For 15 point defects in crystals that contain bismuth, the table shows defect formation energy and density of states near the Fermi level. These are results of PBE calculations run in GPAW 26.7.0.

```
crystal	crystal structure	defect	defect formation energy (eV)	DOS within 0.4 eV of the Fermi level (states/eV per atom)
YRuBi	half-Heusler	Bi vacancy, cell of 23 atoms	2.915	1.01
Sc2GaBi3	P-6m2	Bi vacancy (6-fold site), cell of 23 atoms	2.440	0.64
InBiSb2Te6	Imm2	Te vacancy (site 5 of 6), cell of 29 atoms	1.224	0.47
InAu2BiSb2	R3m	Sb vacancy (10-fold site), cell of 23 atoms	0.269	0.45
AlWBi	I4mm	W vacancy, cell of 26 atoms	-0.401	0.37
LaLuPt2Bi2	R3m	La-on-Pt antisite (next to 4 Bi, 1 La and 3 Lu), cell of 24 atoms	4.959	0.35
BaHfBiSb	R3m	Ba-on-Hf antisite, cell of 28 atoms	-0.208	0.33
Rb3Bi	P6_3/mmc	Bi vacancy, cell of 23 atoms	0.635	0.29
Pt3Bi2S2	I2_13	Bi vacancy, cell of 27 atoms	1.262	0.28
Ga2InBi3	P3m1	Bi vacancy (next to 4 Ga), cell of 23 atoms	1.877	0.25
BiSb3Te6	Cm	Sb vacancy (site 2 of 3), cell of 29 atoms	1.258	0.24
MgSnBi2	R3m	Cu interstitial, cell of 29 atoms	0.330	0.24
GaBi	zinc blende	Bi-on-Ga antisite, cell of 32 atoms	0.967	0.19
AlGa2Bi3	P3m1	Bi-on-Ga antisite (site 2 of 2), cell of 24 atoms	0.969	0.18
CuBiTeO	P4/nmm	Te vacancy, cell of 31 atoms	2.076	0.15
```

Knowing the density of states near the Fermi level of a crystal in this table says little about its defect formation energy. Of the crystals listed, the Bi vacancy in YRuBi has the highest density of states near the Fermi level (1.01 states/eV per atom). The lowest belongs to the Te vacancy in CuBiTeO (0.15 states/eV per atom). Each defect is neutral, and its energy assumes that atoms come from or go to the pure elements.